# Aluminium interstitials, with maximum shift of a host atom and maximum gap near the Fermi level

This table holds calculated maximum shift of a host atom and maximum gap near the Fermi level for 8 aluminium interstitials. The method is PBEsol, and the program is GPAW 26.7.0.

```
crystal     crystal structure                             defect  max. shift of a host atom (Å)  max. gap near the Fermi level (eV)
AlF3                     R-3c  Al interstitial, cell of 33 atoms                            0.3                                3.92
Al2S3                    R-3c  Al interstitial, cell of 31 atoms                            0.4                                1.13
Al4C3                    R-3m  Al interstitial, cell of 29 atoms                            0.5                                0.62
LiAlS2                    R3m  Al interstitial, cell of 29 atoms                            0.6                                1.66
MgAl2Se2S2             I4_1md  Al interstitial, cell of 29 atoms                            1.7                                0.29
Al2CdSe4               spinel  Al interstitial, cell of 29 atoms                            1.9                                0.42
AlGa4As5                 Imm2  Al interstitial, cell of 31 atoms                            2.4                                0.46
AlGaSbAs                  R3m  Al interstitial, cell of 29 atoms                            2.4                                0.49
```

Crystals with a larger maximum gap near the Fermi level mostly have a smaller maximum shift of a host atom. The Al interstitial in AlGaSbAs and the Al interstitial in MgAl2Se2S2 go against this. The Al interstitial in AlGaSbAs has the larger maximum gap near the Fermi level, 0.49 eV to 0.29 eV, while its maximum shift of a host atom of 2.4 Å is larger than the 1.7 Å of the Al interstitial in MgAl2Se2S2.